Using VASP with r2SCAN, we calculated the density of states near the Fermi level and maximum shift of a host atom for 9 point defects in crystals that contain hafnium. The table shows what came out.

```
crystal    crystal structure                                              defect  DOS within 0.4 eV of the Fermi level (states/eV per atom)  max. shift of a host atom (Å)
HfAl2               P6_3/mmc                        Hf vacancy, cell of 35 atoms                                                        0.3                           0.07
HfC                rock salt                    H interstitial, cell of 33 atoms                                                        0.1                           0.08
HfNbAlC                P-3m1                        Hf vacancy, cell of 31 atoms                                                        0.5                           0.09
ZrHf3C2N2             I4/mmm                        Zr vacancy, cell of 31 atoms                                                        0.2                           0.09
HfTa2NbC4               Cmmm                        Hf vacancy, cell of 31 atoms                                                        0.3                           0.11
Hf4CN3                  Cmmm  Hf vacancy (next to 1 C and 5 N), cell of 31 atoms                                                        0.2                           0.13
Hf2InC              P6_3/mmc                    C interstitial, cell of 33 atoms                                                        0.3                           0.21
Hf2NbCN2                P3m1                    C interstitial, cell of 25 atoms                                                        0.3                           0.22
MgHfB4                  Pmmm           B vacancy (site 1 of 2), cell of 23 atoms                                                        0.2                           0.24
```

The B vacancy in MgHfB4 has the largest maximum shift of a host atom here, 0.24 Å, while the Hf vacancy in HfAl2 has the smallest maximum shift of a host atom, 0.07 Å. The density of states near the Fermi level does not follow the maximum shift of a host atom in any obvious direction for this set.